Calculations with PBE, performed in Quantum ESPRESSO 7.5, provide the band gaps of the 19 crystals with the spinel structure gathered in the following table. The crystal structures entering these calculations had been relaxed with PBEsol in a prior step. The column for mean atomic mass is derived from the chemical formula rather than from the calculations.

| crystal | band gap (eV) | mean atomic mass (u) |
|---|---|---|
| MgSc2Se4 | 1.068 | 61.4 |
| Cr2FeO4 | 0.000 | 32.0 |
| ZnAl2O4 | 4.099 | 26.2 |
| HfZn2O4 | 2.728 | 53.3 |
| ZnIn2O4 | 1.367 | 51.3 |
| CoNi2S4 | 0.000 | 43.5 |
| TiNi2O4 | 0.704 | 32.7 |
| TiFe2O4 | 0.000 | 31.9 |
| MgIn2O4 | 2.017 | 45.4 |
| Lu2MgS4 | 1.964 | 71.8 |
| Zn2SnO4 | 0.543 | 44.8 |
| Si2GeN4 | 3.225 | 26.4 |
| Sc2CdO4 | 2.931 | 38.0 |
| Zn2SiO4 | 2.642 | 31.8 |
| Ga2FeO4 | 0.000 | 37.0 |
| Ni2SiO4 | 0.875 | 29.9 |
| Lu2HgS4 | 0.363 | 97.0 |
| CuRh2O4 | 0.000 | 47.6 |
| In2CdO4 | 1.073 | 58.0 |

The 3 crystals that contain iron have a mean band gap of 0.000 eV, compared with 1.600 eV for the rest. There is no evident connection here between the band gap and the mean atomic mass.